## On the density of states near the Fermi level and outward shift of the neighbours of point defects in crystals that contain manganese

Calculations with PBE in Quantum ESPRESSO gave the density of states near the Fermi level and outward shift of the neighbours of 9 point defects in crystals that contain manganese, which are collected in the table below.

\begin{tabular}{lrrrr}
\hline
crystal & crystal structure & defect & DOS within 0.4 eV of the Fermi level (states/eV per atom) & mean outward shift of neighbours (Å) \\
\hline
MnNi3 & Cu3Au type & Ni vacancy, cell of 31 atoms & 1.07 & -0.020 \\
Mn2FeIr & Heusler & Ir vacancy, cell of 31 atoms & 1.05 & -0.149 \\
MnCoNiSn & F-43m & Sn-on-Co antisite, cell of 32 atoms & 0.69 & 0.147 \\
CaMnSi & P4/nmm & Si-on-Mn antisite, cell of 24 atoms & 0.69 & 0.155 \\
Mg2Mn2N & P4/mmm & Mn vacancy (10-fold site), cell of 29 atoms & 0.66 & 0.046 \\
MnPt & P4/mmm & Pt-on-Mn antisite, cell of 32 atoms & 0.54 & 0.020 \\
MnPd & P4/mmm & Mn-on-Pd antisite, cell of 32 atoms & 0.54 & -0.007 \\
MnAuSn & half-Heusler & Sn vacancy, cell of 23 atoms & 0.37 & -0.024 \\
SrMn2As2 & P-3m1 & As-on-Mn antisite, −1.6\% biaxial strain in the (0001) plane, cell of 30 atoms & 0.32 & 0.082 \\
\hline
\end{tabular}

Across these crystals, the density of states near the Fermi level varied without any evident pattern with respect to the outward shift of the neighbours. The outward shift of the neighbours ranged from −0.149 Å for the Ir vacancy in Mn2FeIr to 0.155 Å for the Si-on-Mn antisite in CaMnSi.